The table lists the minimum direct gap, density and formation energy of 7 crystals that contain sulfur. All values were calculated with PBEsol in the unnamed code.

```
crystal               minimum direct gap (eV)  density (g/cm³)  formation energy (eV/atom)
Al2Cu2Te3S (C2)                           1.0              5.1                       -0.40
AlCuSeS (I2_12_12_1)                      1.3              4.3                       -0.71
CuBS2 (I-42d)                             1.6              4.2                       -0.43
BaSnS2 (P2_1/c)                           1.7              4.7                       -1.36
K4HfCS6 (Imm2)                            2.1              2.7                       -0.96
Li3VS4 (P-43m)                            2.2              1.6                       -1.10
Ca2SF2 (P-3m1)                            3.6              3.0                       -3.23
```

Of all crystals listed, Ca2SF2 has the largest minimum direct gap (3.6 eV). Al2Cu2Te3S has the smallest minimum direct gap (1.0 eV). There is an inverse tendency between formation energy and minimum direct gap. Crystals with a higher formation energy mostly show a smaller minimum direct gap. The trend does not hold for CuBS2 and AlCuSeS. CuBS2 has a higher formation energy than AlCuSeS (-0.43 eV/atom and -0.71 eV/atom). Its minimum direct gap of 1.6 eV is still larger than the 1.3 eV of AlCuSeS. 3 crystals in the table contain copper. Their mean minimum direct gap is 1.3 eV. The remaining crystals average 2.4 eV.